**Table of crystals of three elements with their formation energy, band gap and extinction coefficient at 589 nm**

This covers 16 crystals of three elements. The formation energy, band gap and extinction coefficient at 589 nm in the table were all obtained from PBEsol calculations in GPAW.

```
crystal,formation energy (eV/atom),band gap (eV),extinction coefficient at 589 nm
CdWSe4 (Pnc2),-0.1798,0.00,2.59
FeRuSi4 (P4/mmm),-0.4354,0.00,1.85
FeRuSi4 (Pmma),-0.4546,0.00,1.80
In12FeOs3 (Amm2),0.0189,0.20,1.77
Sn2PN3 (P2_1),0.3068,0.00,1.62
Cu2GeS3 (Cm),-0.2975,0.00,1.02
TiNiO3 (R-3),-2.1112,0.80,0.50
AlCuS2 (R3m),-0.7345,0.00,0.45
AlCuS2 (Pmn2_1),-0.7487,0.36,0.35
SiSn6O8 (F-43m),-1.6046,1.29,0.24
TiSnCl6 (Fm-3m),-1.3187,1.46,0.12
LaInO3 (cubic perovskite),-2.2705,1.91,0.01
SiPb6O8 (F-43m),-1.4586,2.09,0.00
NaHS (Pmc2_1),-0.7032,3.02,0.00
KHS (Pmc2_1),-0.7559,3.00,0.00
GeCO4 (I-4),-1.3584,4.42,0.00
```

Going up in extinction coefficient at 589 nm, the band gap mostly goes down: a higher extinction coefficient at 589 nm tends to come with a smaller band gap. One exception is In12FeOs3 compared with AlCuS2 (R3m): the extinction coefficient at 589 nm of In12FeOs3 is higher (1.77 against 0.45), but its band gap is larger, at 0.20 eV against 0.00 eV.

Band gaps calculated with PBEsol are usually smaller than measured ones.